We calculated the bulk modulus, elastic constant C44, minimum optical phonon frequency and elastic constant C33 of 10 crystals of space group I-4 with Stillinger-Weber in LAMMPS 22 Jul 2025, and the table summarizes the results.

```
crystal     bulk modulus (GPa)  C44 (GPa)  min. optical phonon at Γ (cm⁻¹)  C33 (GPa)
Cd4HgS5                   62.5       42.9                            100.7      104.0
Zn4TeSe2S                 75.9       38.9                            113.2      108.2
Cd4HgSe5                  53.1       33.0                             82.2       83.5
Cd5Te4Se                  44.7       25.4                             73.2       67.5
Zn2CdHgTe4                47.5       23.1                             68.7       68.5
Cd4HgTe5                  42.6       22.2                             63.8       61.9
Zn4HgTe5                  50.6       21.9                             63.9       70.9
CdHg4Te4Se                44.0       19.6                             52.5       60.2
ZnHg4Te4Se                45.7       19.0                             53.0       61.8
Hg5Te4Se                  44.0       18.4                             51.5       59.1
```

Looking at the bulk modulus column, the largest value is 75.9 GPa for Zn4TeSe2S and the smallest is 42.6 GPa for Cd4HgTe5. Crystals with a higher elastic constant C33 mostly have a higher bulk modulus as well, though this is a tendency and not a strict rule. Cd4HgTe5 and CdHg4Te4Se go against this trend. Cd4HgTe5 has the higher elastic constant C33 of the two (61.9 GPa against 60.2 GPa), yet its bulk modulus (42.6 GPa) is lower than that of CdHg4Te4Se (44.0 GPa). Down the group, the bulk modulus falls steadily: Cd4HgS5 62.5 GPa, Cd4HgSe5 53.1 GPa, Cd4HgTe5 42.6 GPa.